Results for films that contain gold: density of states near the Fermi level and work function

We computed the density of states near the Fermi level and work function of 7 films that contain gold at the PBE level in CP2K, and the table gathers the values.

| crystal | crystal structure | film | DOS within 0.2 eV of the Fermi level (states/eV per atom) | work function (eV) |
|---|---|---|---|---|
| Mg3Au(0001) | – | 8 Å, Mg at the surface | 0.419 | 3.30 |
| Zr2Au(100) | I4/mmm | 6.6 Å | 1.176 | 3.57 |
| Mg2AlAu(0001) | – | 8 Å, Al at the surface | 0.306 | 4.22 |
| AuPdSn2(10-10) | P-3m1 | 11.0 Å | 0.526 | 4.25 |
| Nb2Au5(001) | – | 12 Å, Nb at the surface | 1.448 | 4.44 |
| NiAuSn2(11-20) | P-3m1 | 12.5 Å | 0.611 | 4.54 |
| CuAu(010) | C2/m | 9.6 Å | 0.318 | 4.75 |

Looking at the work function, the largest value belongs to CuAu(010) (4.75 eV) and the smallest to Mg3Au(0001) (3.30 eV). Comparing the work function with the density of states near the Fermi level, no clear trend emerges across these crystals.